# Calculated volume per atom, shear modulus, minimum optical phonon frequency and bulk modulus of crystals that contain iridium

Calculated values of volume per atom, shear modulus, minimum optical phonon frequency and bulk modulus are given for 14 crystals that contain iridium. All calculations were carried out in GPAW 26.7.0 at the PBEsol level.

| crystal | volume per atom (Å³) | shear modulus (GPa) | min. optical phonon at Γ (cm⁻¹) | bulk modulus (GPa) |
|---|---|---|---|---|
| Ir3Sn2S2 (R-3m) | 17.74 | 66.5 | -35 | 136.03 |
| Hg2Ir (P4/mmm) | 21.08 | 53.5 | 70 | 129.56 |
| Al2CuIr (P-6m2) | 13.84 | 73.6 | 84 | 160.76 |
| GaIr3 (Cu3Au type) | 14.11 | 97.5 | 86 | 308.73 |
| AlCuIr (Pmmm) | 15.81 | 61.7 | 89 | 160.49 |
| NiIrGe2 (Pmc2_1) | 14.29 | 75.0 | 92 | 174.96 |
| TaCuIr2 (P4/mmm) | 14.20 | 130.3 | 97 | 291.18 |
| CuIr (WC type) | 13.05 | 98.2 | 106 | 265.66 |
| TaIr (P4/mmm) | 15.63 | 122.1 | 126 | 298.62 |
| NiIrRu2 (P-6m2) | 12.92 | 148.9 | 129 | 319.84 |
| Al3Ir (Cu3Au type) | 14.25 | 65.6 | 135 | 165.85 |
| TiTaIrMo (F-43m) | 15.40 | 123.0 | 163 | 253.22 |
| Li2ZnIr (F-43m) | 13.06 | 35.1 | 166 | 95.10 |
| LiBeCuIr (F-43m) | 10.66 | 70.4 | 180 | 156.61 |

For most crystals in the table, a higher bulk modulus is accompanied by a higher shear modulus. One deviation is found for GaIr3 and TiTaIrMo. The bulk modulus is 308.73 GPa for GaIr3 and 253.22 GPa for TiTaIrMo, while the shear modulus is 97.5 GPa and 123.0 GPa, so the shear modulus of GaIr3 is lower despite its higher bulk modulus. Of the crystals listed, 3 contain tantalum. Their mean bulk modulus is 281.01 GPa, against 188.51 GPa for the remaining entries. The highest bulk modulus in the table is found for NiIrRu2 (319.84 GPa), the lowest for Li2ZnIr (95.10 GPa). The phonon frequencies are tabulated with imaginary values written as negative numbers. Any negative value therefore marks the structure as unstable in this form.